Entropy at 298 K, bulk modulus, elastic constant C11 and maximum zone-centre phonon frequency without LO shift of crystals that contain gold

For 13 crystals that contain gold, the entropy at 298 K, bulk modulus, elastic constant C11 and maximum zone-centre phonon frequency without LO shift given below were calculated with PBEsol, using VASP 6.6.1.

| crystal | structure | entropy at 298 K (J/(K·mol of atoms)) | bulk modulus (GPa) | C11 (GPa) | max. phonon at Γ, no LO shift (cm⁻¹) |
|---|---|---|---|---|---|
| LuAu2 | I4/mmm | 47 | 126.93 | 155.4 | 134.7 |
| YAu2Sn | Heusler | 50 | 104.48 | 111.8 | 145.9 |
| SrAuO2 | P4/mmm | 33 | 112.05 | 301.1 | 555.4 |
| YAuPb | half-Heusler | 44 | 81.64 | 125.6 | 150.2 |
| Li2InAu | F-43m | 34 | 63.30 | 73.5 | 356.5 |
| V3Au | Pm-3n | 31 | 212.02 | 381.8 | 238.4 |
| LuAuSn | half-Heusler | 42 | 96.41 | 147.7 | 143.2 |
| InAgAu | half-Heusler | 49 | 87.24 | 89.3 | 140.3 |
| ZrAu2 | I4/mmm | 42 | 167.79 | 179.7 | 190.9 |
| NaAu2 | cubic Laves | 44 | 87.78 | 118.4 | 208.2 |
| Li2AuSn | F-43m | 34 | 65.97 | 80.5 | 345.2 |
| TiInAu2 | Heusler | 47 | 144.49 | 148.1 | 148.6 |
| ScAu4 | I4/m | 42 | 156.94 | 202.8 | 222.4 |

A higher maximum zone-centre phonon frequency without LO shift tends to accompany a lower entropy at 298 K, though not in every case. Although YAu2Sn has a higher maximum zone-centre phonon frequency without LO shift than LuAu2 (145.9 cm⁻¹ and 134.7 cm⁻¹), its entropy at 298 K of 50 J/(K·mol of atoms) is higher than the 47 J/(K·mol of atoms) of LuAu2. The maximum zone-centre phonon frequency without LO shift is highest for SrAuO2, at 555.4 cm⁻¹, and lowest for LuAu2, at 134.7 cm⁻¹.